Point defects in crystals that contain titanium: calculated distance to the site's neighbours and change in volume per atom

For 15 point defects in crystals that contain titanium, the distance to the site's neighbours and change in volume per atom were calculated with CHGNet 0.3.0 using the chgnet package, and the results are collected in the table.

| crystal | crystal structure | defect | mean distance to neighbours (Å) | change in volume (%) |
|---|---|---|---|---|
| Ti2Sn | P6_3/mmc | 25% In | 2.960 | -0.2 |
| HfTiSi4 | C2/m | 4.17% Al | 2.728 | 0.4 |
| Ti5Ge3 | P6_3/mcm | 5% V | 2.617 | -0.9 |
| ZrHf2TiO8 | Pm | 6.25% N | 2.433 | 0.5 |
| TiTaC2 | R-3m | 12.5% S | 2.381 | 4.8 |
| TiHClO | Pmm2 | 12.5% S | 2.340 | -0.7 |
| HfTiCN | R-3m | 25% B | 2.326 | 1.5 |
| TiV2MoO10 | P4mm | 5% Cl | 2.297 | 5.0 |
| Hf2TiNb3N6 | P3m1 | 4.17% O | 2.288 | 0.1 |
| Ti3NbN4 | R-3m | W-doped, cell of 32 atoms | 2.195 | -0.3 |
| Ba2ZrTiO6 | P4mm | 8.33% N | 2.087 | 0.7 |
| HfTiNi2O6 | R3 | Fe-doped, cell of 40 atoms | 2.071 | 0.3 |
| TiPN3 | Amm2 | Fe-doped, cell of 30 atoms | 1.929 | -1.6 |
| HfTi2GeO8 | P3 | 12.5% N | 1.919 | 3.3 |
| TiO2 | Pnma | 6.25% N | 1.795 | 2.9 |

In this set, the change in volume per atom was largest for TiV2MoO10 with 5% Cl, with 5.0 %, and smallest for Fe-doped TiPN3, with -1.6 %. The values did not reveal any clear link between the change in volume per atom and the distance to the site's neighbours.